The following table contains calculated values of the band gap and effective electron mass for 15 crystals that contain cadmium. The calculations were carried out in SIESTA with LDA. All calculations were performed on structures previously relaxed with r2SCAN. The mean atomic mass is included for reference. It is obtained from the formula, not from the calculations.

| crystal | structure | band gap (eV) | electron mass (mₑ) | mean atomic mass (u) |
|---|---|---|---|---|
| Cd6Te3SeS2 | Cm | 0.329 | 0.05 | 100.0 |
| Cd6TeSeS4 | Cm | 0.333 | 0.07 | 84.1 |
| Zn2Cd4Te5Se | Pmm2 | 0.537 | 0.05 | 108.1 |
| MgZn2Cd2Te5 | R3m | 0.719 | 0.07 | 101.8 |
| Mg3Cd3Te4S2 | Pm | 0.721 | 0.14 | 82.1 |
| MnCd3Te4 | Pmm2 | 0.797 | 0.11 | 112.8 |
| CdGeO3 | R-3c | 1.005 | 0.18 | 46.6 |
| ZnCdGe2O6 | R3 | 1.230 | 0.20 | 41.9 |
| Cd3WN4 | Pmn2_1 | 1.242 | 0.76 | 72.1 |
| MgCdSi2As2P2 | C2 | 1.357 | 0.45 | 50.6 |
| ZnCd5W2N8 | P1 | 1.359 | 0.78 | 69.2 |
| ZnCd2WN4 | Pc | 1.538 | 0.79 | 66.3 |
| ZnGa4CdO8 | F-43m | 2.033 | 0.22 | 41.8 |
| CdAl2O4 | spinel | 2.768 | 0.30 | 32.9 |
| ZnAl4CdO8 | F-43m | 3.317 | 0.33 | 29.6 |

For most entries, a larger effective electron mass is accompanied by a larger band gap. This does not hold for Cd3WN4 and ZnGa4CdO8. The effective electron mass of Cd3WN4 is larger (0.76 mₑ against 0.22 mₑ), but its band gap is smaller (1.242 eV against 2.033 eV). Taken together, the 3 crystals that contain tungsten give a mean effective electron mass of 0.78 mₑ, the remaining ones a mean of 0.18 mₑ.